Table of minimum direct gap and ionisation energy for films that contain lead

We list 13 films that contain lead in the table below. Each row shows the minimum direct gap and ionisation energy of one crystal. These values were computed with HSE06@PBE in GPAW. Before these calculations, the structures were relaxed with another method. That method was PBE.

| crystal | crystal structure | film | minimum direct gap (eV) | ionisation energy (eV) |
|---|---|---|---|---|
| PbCO3(010) | Pnma | 5.2 Å | 5.5 | 7.91 |
| PbSbAsO6(11-20) | P312 | 7.8 Å | 4.0 | 8.38 |
| PbSb2O6(11-20) | P-31m | 5.4 Å | 3.9 | 8.05 |
| Cs2PbCl6(110) | Fm-3m | 11.5 Å | 2.5 | 8.29 |
| CdPbSeS(11-20) | R3m | 8.3 Å | 2.5 | 5.45 |
| Pb2O3(010) | P2_1/c | 5.8 Å | 2.2 | 6.53 |
| Pb3Se2S(11-20) | P-3m1 | 8.7 Å | 1.9 | 5.19 |
| SnPb2SeS2(11-20) | P3m1 | 8.5 Å | 1.7 | 4.81 |
| Pb2TeSe(11-20) | R-3m | 9.0 Å | 1.5 | 5.10 |
| CaPbB4C4(100) | I422 | 5.4 Å | 1.2 | 4.91 |
| SnPbTe2(110) | P4/mmm | 13.0 Å | 1.1 | 4.41 |
| Pb2TeS(110) | P4/mmm | 12.6 Å | 1.0 | 4.76 |
| K2Pb2SbP(11-20) | P3m1 | 6.7 Å | 0.8 | 3.70 |

The highest ionisation energy belongs to PbSbAsO6(11-20). The lowest ionisation energy belongs to K2Pb2SbP(11-20). Crystals with a higher ionisation energy mostly have a larger minimum direct gap as well. Compare Cs2PbCl6(110) with PbCO3(010). The ionisation energy is higher for Cs2PbCl6(110) (8.29 eV against 7.91 eV). The minimum direct gap is smaller for Cs2PbCl6(110) (2.5 eV against 5.5 eV). This runs against the tendency. Consider the 4 crystals that contain oxygen. Their ionisation energy has a mean of 7.72 eV. The other crystals have a mean ionisation energy of 5.18 eV.